The formation energy, transverse speed of sound and longitudinal speed of sound of crystals of space group P4/mmm

This table contains 18 crystals of space group P4/mmm together with their formation energy, transverse speed of sound and longitudinal speed of sound. None of the values were taken from elsewhere, since I calculated all of them with PBE in SIESTA.

```
crystal,formation energy (eV/atom),transverse speed of sound (km/s),longitudinal speed of sound (km/s)
LiHgO,-0.9750,2.07,3.766
Zn2TeSe,-0.2736,2.27,4.203
LiAgO,-0.9287,2.43,4.595
SrPbO2,-2.0017,2.54,4.496
Mg4GeSn,-0.1964,3.09,5.171
HfWO4,-2.4312,3.18,6.147
Ca2AsH,-0.9836,3.26,5.388
NiRu,0.1643,3.33,6.229
SrZnO2,-1.9027,3.43,5.958
Mg2AsH,-0.4127,3.57,5.996
CaCuO2,-1.8452,3.77,6.704
Hf2CN,-1.5320,3.87,6.288
ScZrRu6C2,-0.3508,4.05,6.970
HfTiN2,-1.9339,4.15,7.065
Mg4SiGe,-0.2034,4.22,6.716
ScInN2,-0.9237,4.24,7.222
HfTiC2,-0.9127,4.44,7.279
Na2TaNbO6,-2.6338,4.46,7.819
```

I found the highest longitudinal speed of sound for Na2TaNbO6, at 7.819 km/s, while the lowest belongs to LiHgO, at 3.766 km/s. In general I found that a higher longitudinal speed of sound goes together with a higher transverse speed of sound, but not in every case. I noticed at least one case that does not fit. With 6.147 km/s, the longitudinal speed of sound of HfWO4 is higher than the 5.958 km/s of SrZnO2, but the transverse speed of sound of HfWO4 is lower, at 3.18 km/s against 3.43 km/s. Averaged over the 3 crystals that contain nitrogen, the longitudinal speed of sound is 6.858 km/s. For the remaining crystals the average is 5.829 km/s.